### Overview of formation energy, volume per atom and density in crystals that contain molybdenum

Here you will find 13 crystals that contain molybdenum together with their formation energy, volume per atom and density. Every value comes from an HSE06 calculation run in the unnamed code.

| crystal | formation energy (eV/atom) | volume per atom (Å³) | density (g/cm³) |
|---|---|---|---|
| Nb5Mo3 (P4/mmm) | -0.121 | 16.7 | 9.33 |
| Mo3Sn (Pm-3n) | 0.066 | 16.3 | 10.38 |
| Nb2CrMo3 (R-3m) | 0.255 | 16.1 | 9.06 |
| W5Mo3 (P4/mmm) | -0.001 | 15.7 | 15.99 |
| Ta3MoSi2 (Fmm2) | -0.571 | 15.6 | 12.35 |
| NbCrMo (Imma) | 0.419 | 15.2 | 8.74 |
| Al10WMo (P321) | -0.230 | 15.2 | 5.02 |
| IrMo3 (Pm-3n) | -0.052 | 15.1 | 13.21 |
| Pt5Mo (P-62m) | -0.195 | 15.1 | 19.69 |
| MgMoO4 (I4_1/a) | -2.213 | 11.0 | 4.64 |
| VMoN (Imma) | -0.637 | 10.9 | 8.18 |
| Ta3MoC4 (Pmmm) | -0.512 | 10.8 | 13.20 |
| TiMoCN (P4mm) | -0.710 | 9.8 | 7.20 |

Among the crystals in the table, NbCrMo has the highest formation energy at 0.419 eV/atom, and MgMoO4 has the lowest at -2.213 eV/atom. Crystals with a higher formation energy tend to have a larger volume per atom as well, though not in every case. One exception is NbCrMo. Its formation energy is higher than that of Nb5Mo3 (0.419 eV/atom against -0.121 eV/atom), yet its volume per atom is smaller (15.2 Å³ against 16.7 Å³). Of the crystals in the table, 3 contain niobium. Their mean formation energy is 0.184 eV/atom, while the rest average -0.505 eV/atom.